The minimum optical phonon frequency, maximum zone-centre phonon frequency without LO shift and density of 9 crystals that contain oxygen are given in the table. All of them were obtained from calculations with PBE in the unnamed plane-wave code.

```
crystal             structure  min. optical phonon at Γ (cm⁻¹)  max. phonon at Γ, no LO shift (cm⁻¹)  density (g/cm³)
CaHfO3       cubic perovskite                           -159.6                                   602             6.36
AlGaO3                   C2/m                            122.3                                   763             4.62
HfSi2GeO8               I-4m2                            -83.1                                  1024             5.77
LiNbO3                    R3c                            143.2                                   858             4.51
SrHf2PbO6                Amm2                            -36.1                                   738             8.54
SnCO4                    P2_1                             99.8                                  1136             4.51
TiTaO4                  P-4m2                           -168.2                                   674             7.70
CeSO             half-Heusler                            117.0                                   309             5.49
NaSr2Ta3O10            P4/mmm                           -113.0                                   908             6.29
```

On the whole, the density goes down as the minimum optical phonon frequency goes up: where the minimum optical phonon frequency is higher, the density is mostly lower. An example that does not fit is SrHf2PbO6, whose minimum optical phonon frequency of -36.1 cm⁻¹ is higher than the -159.6 cm⁻¹ of CaHfO3, while its density, at 8.54 g/cm³, is higher than the 6.36 g/cm³ of CaHfO3. Among the 3 crystals that contain hafnium, the density averages 6.89 g/cm³, while the other crystals average 5.52 g/cm³.

In the phonon table, a negative frequency is how an imaginary frequency is listed. An imaginary frequency means that the structure is not stable in this form.